# Point defects in crystals that contain indium and their calculated change in volume per atom and density of states near the Fermi level

Collected here are the change in volume per atom and density of states near the Fermi level of 6 point defects in crystals that contain indium. None of the values is taken from experiment, since each was obtained in a PBEsol calculation with the unnamed plane-wave code.

```
crystal,crystal structure,defect,change in volume (%),DOS within 0.4 eV of the Fermi level (states/eV per atom)
Hf2InN,P6_3/mmc,"Nb-doped, cell of 32 atoms",-0.57,0.4
InAs,rock salt,6.25% Si,-0.05,0.5
Ga4In2Sb3P3,Pmm2,"Zn-doped, cell of 24 atoms",-1.13,0.1
AlIn2AsN2,Pm,"Cd-doped, cell of 24 atoms",2.17,0.1
Ca4In2N,I4_1/amd,"Se-doped, cell of 28 atoms",5.64,0.3
InNi3,Cu3Au type,"Sb-doped, cell of 32 atoms",-0.16,1.1
```

At the upper end of the change in volume per atom values stands Se-doped Ca4In2N with 5.64 %, and at the lower end stands Zn-doped Ga4In2Sb3P3 with -1.13 %. Sorting the crystals by change in volume per atom does not bring their density of states near the Fermi level into any recognizable order.